**Computed net spin moment per atom, density of states near the Fermi level and degree of spin polarisation near the Fermi level for crystals that contain vanadium**

Calculated values of net spin moment per atom, density of states near the Fermi level and degree of spin polarisation near the Fermi level for 12 crystals that contain vanadium are collected in the table. The calculations used r2SCAN in VASP 6.6.1. All structures come from an earlier relaxation with PBE, a different method. The column of mean atomic mass follows from the formula alone.

| crystal | structure | net moment per atom (μB) | DOS within 0.2 eV of the Fermi level (states/eV per atom) | mean atomic mass (u) | degree of spin polarisation (%) |
|---|---|---|---|---|---|
| VTl2CS | P-6m2 | 0.205 | 0.120 | 100.8 | 32.69 |
| V2Te3 | R-3 | 0.819 | 0.808 | 96.9 | 91.64 |
| GdV2Ge2 | I4/mmm | 1.395 | 0.365 | 80.9 | 21.26 |
| Ta3VCrC5 | R3m | 0.190 | 0.324 | 70.6 | 1.47 |
| VWN2 | P4/mmm | 0.357 | 0.624 | 65.7 | 9.82 |
| Rb4VS4 | P-43m | 0.111 | 0.579 | 57.9 | 100.00 |
| LaTaVO6 | P312 | 0.111 | 0.726 | 51.9 | 100.00 |
| VGaGeC | P3m1 | 0.269 | 0.384 | 51.3 | 7.71 |
| TaVO4 | Cmmm | 0.333 | 0.330 | 49.3 | 99.76 |
| La2VCrO6 | P4/mmm | 0.500 | 0.230 | 47.7 | 100.00 |
| La2TiVO6 | P4/mmm | 0.216 | 0.445 | 47.3 | 28.82 |
| Na2VF6 | P-3m1 | 0.111 | 0.578 | 23.4 | 100.00 |

Here, knowing the density of states near the Fermi level of a crystal says little about its degree of spin polarisation near the Fermi level.